Table of defect formation energy and density of states near the Fermi level for point defects in crystals that contain titanium

Table below has 7 point defects in crystals that contain titanium. Columns: defect formation energy and density of states near the Fermi level. All values calculated with PBEsol in VASP.

| crystal | crystal structure | defect | defect formation energy (eV) | DOS within 0.4 eV of the Fermi level (states/eV per atom) |
|---|---|---|---|---|
| TiPt | Pmma | Ti vacancy, cell of 31 atoms | 2.5 | 1.00 |
| Ti6Al5Ga | C2/m | Al vacancy (site 1 of 3), cell of 35 atoms | 2.8 | 0.90 |
| Ti3NbSi2C2 | Pmm2 | Ti vacancy (site 1 of 3), cell of 31 atoms | 3.6 | 0.65 |
| Ti3NbSi4 | Pmmm | Si-on-Ti antisite (site 1 of 3), cell of 32 atoms | 1.3 | 0.57 |
| Ti4NbN5 | R-3m | N vacancy (site 1 of 3), cell of 39 atoms | 2.2 | 0.42 |
| HfTi2CN2 | I4/mmm | Ti-on-Hf antisite, cell of 30 atoms | −0.2 | 0.34 |
| Ti4C3N | R-3m | C vacancy (site 1 of 2), cell of 31 atoms | 1.0 | 0.27 |

Most crystals here follow one pattern. The higher the density of states near the Fermi level, the higher the defect formation energy. A few break it. The Ti vacancy in TiPt is an exception with respect to the Ti vacancy in Ti3NbSi2C2. Its density of states near the Fermi level is higher (1.00 states/eV per atom against 0.65 states/eV per atom), but its defect formation energy is lower (2.5 eV against 3.6 eV). Of these crystals, 3 contain nitrogen. Their densities of states near the Fermi level average 0.34 states/eV per atom, against 0.78 states/eV per atom for the others. The density of states near the Fermi level of the Ti vacancy in TiPt is the highest here, 1.00 states/eV per atom. That of the C vacancy in Ti4C3N is the lowest, 0.27 states/eV per atom.

The defect energies use the pure elements as the source and sink of atoms. All defects are neutral.